Here we compare 16 crystals that contain oxygen in terms of their formation energy and degree of spin polarisation near the Fermi level. The values were computed with PBEsol, using Quantum ESPRESSO 7.5. Unlike the other columns, the mean atomic mass is not calculated but read off from the formula.

```
crystal    structure  formation energy (eV/atom)  degree of spin polarisation (%)  mean atomic mass (u)
Li2FeCuO4      I-4m2                      −1.413                               20                    25
MoO2          rutile                      −1.816                               32                    43
SrCaZrVO6      F-43m                      −3.045                               83                    37
La2ScRuO6      Fm-3m                      −2.801                               67                    52
ScMnO3      P6_3/mmc                      −2.658                               27                    30
NbCrO4         I-4m2                      −2.385                               70                    35
LiMn2AgO4       Pmm2                      −1.386                               62                    36
Ca2ZrRuO6      Fm-3m                      −2.519                               74                    37
TiFeO3          Cmcm                      −2.173                               99                    30
Ba2CaFeO4       Pmmm                      −2.213                               21                    54
FeO        rock salt                      −0.907                               98                    36
SrZrVPbO6      F-43m                      −2.665                               89                    53
Li4VO4           I-4                      −2.108                              100                    16
Li2FeCoO4      I-4m2                      −1.530                               52                    24
ScFeBi2O6       C2/m                      −1.681                               75                    61
AlRuBi2O6        R-3                      −1.540                               88                    64
```

The formation energy does not follow the degree of spin polarisation near the Fermi level in any recognisable way across this set. It is instructive to look at TiFeO3 and FeO. Their degree of spin polarisation near the Fermi level hardly differs (99 %, 98 %), but the formation energy of TiFeO3 is −2.173 eV/atom and that of FeO is −0.907 eV/atom. The degree of spin polarisation near the Fermi level spans a range from 20 % for Li2FeCuO4 to 100 % for Li4VO4. For the 3 crystals that contain vanadium, the degree of spin polarisation near the Fermi level averages 91 %. The other crystals in the table average 60 %.

Whether every crystal listed here can be made is not something these calculations can answer, and some are known only on paper.